## Mean nearest-neighbour distance and Fermi velocity across a set of crystals of two elements

This table collects calculated values for 12 crystals of two elements. The properties shown are mean nearest-neighbour distance and Fermi velocity, and every value comes from r2SCAN+D3(BJ) calculations in the unnamed plane-wave code.

```
crystal,mean nearest-neighbour distance (Å),mean Fermi velocity (×10⁵ m/s)
MoN (zinc blende),1.9984,4.0
AuPd3 (I4/mmm),2.7838,2.5
NiS2 (CdI2 type),2.2504,4.0
HfTe2 (CdI2 type),2.8814,3.6
NbTe2 (R3m),2.7953,2.6
IrO2 (fluorite),2.1225,4.7
YI (P-3m1),3.1076,2.0
PdSe2 (CdI2 type),2.5210,5.4
LiAg (CsCl type),2.6820,10.8
TaO2 (CdI2 type),2.0662,3.1
MoN (I4/mmm),2.0739,4.9
BiI (rock salt),3.3350,11.0
```

The Fermi velocity spans a range from 2.0 ×10⁵ m/s for YI up to 11.0 ×10⁵ m/s for BiI. These are the lowest and highest values in the table. If we compare the Fermi velocity with the mean nearest-neighbour distance, no clear pattern appears. Knowing one of them here does not tell us much about the other.